## The effective hole mass and band gap of crystals that contain germanium

The following table presents calculated values of the effective hole mass and band gap for 15 crystals that contain germanium. The calculations were performed in GPAW 26.7.0 with GLLB-SC. The calculations were performed on crystal structures that had first been relaxed with rev-vdW-DF2.

```
crystal,hole mass (mₑ),band gap (eV)
Ge4TeSeS2 (Cm),1.274,1.3
GeSnO2 (Aem2),1.145,2.8
GeSnO2 (Cmc2_1),0.997,2.7
Ge2SbAsS5 (P3m1),0.987,0.8
MgGeO2 (C2/m),0.804,4.0
Ge3PbTe3S (Pm),0.789,0.8
Ge2NF (Pmn2_1),0.769,1.3
Ge8Te2Se5S (Pm),0.463,1.1
Ge2SeS (Cc),0.455,1.6
Ge3SnTeSe3 (Pm),0.394,1.0
Ge3SnSe3S (Pm),0.338,1.2
Ge2TeSe (Pmc2_1),0.310,0.8
Ge8Te4Se3S (Pm),0.266,0.7
Ge4SeS3 (R3m),0.173,0.6
GeBiSbTe4 (P2_1/m),0.081,0.7
```

Crystals with a larger band gap tend to have a larger effective hole mass as well, although the relation is not strict. Ge2SeS departs from this tendency: its band gap is larger than that of Ge2SbAsS5 (1.6 eV against 0.8 eV), yet its effective hole mass is smaller (0.455 mₑ against 0.987 mₑ). The effective hole mass ranges from 0.081 mₑ for GeBiSbTe4 to 1.274 mₑ for Ge4TeSeS2.